Below are 10 crystals of space group Fm-3m with their band gap and net spin moment per atom, all calculated with r2SCAN using VASP 6.6.1.

| crystal | band gap (eV) | net moment per atom (μB) |
|---|---|---|
| K3MoI6 | 2.1 | 0.300 |
| RuPb2BiO6 | 0.2 | 0.300 |
| Ba2FeBiO6 | 0.0 | 0.305 |
| Sr2YFeO6 | 0.7 | 0.300 |
| Ni7Cu | 0.0 | 0.547 |
| Fe3Pb | 0.0 | 2.005 |
| LaAl2FeO6 | 0.0 | 0.500 |
| Ba2InOsO6 | 1.0 | 0.300 |
| NiWPb2O6 | 2.5 | 0.200 |
| K2ReBr6 | 1.6 | 0.333 |

Crystals with a larger band gap mostly have a smaller net spin moment per atom. K2ReBr6 and RuPb2BiO6 go against it. Although the band gap of K2ReBr6 (1.6 eV) is larger than that of RuPb2BiO6 (0.2 eV), its net spin moment per atom (0.333 μB) is larger than the 0.300 μB of RuPb2BiO6. The mean band gap is 0.2 eV among the 4 crystals that contain iron and 1.2 eV among the rest.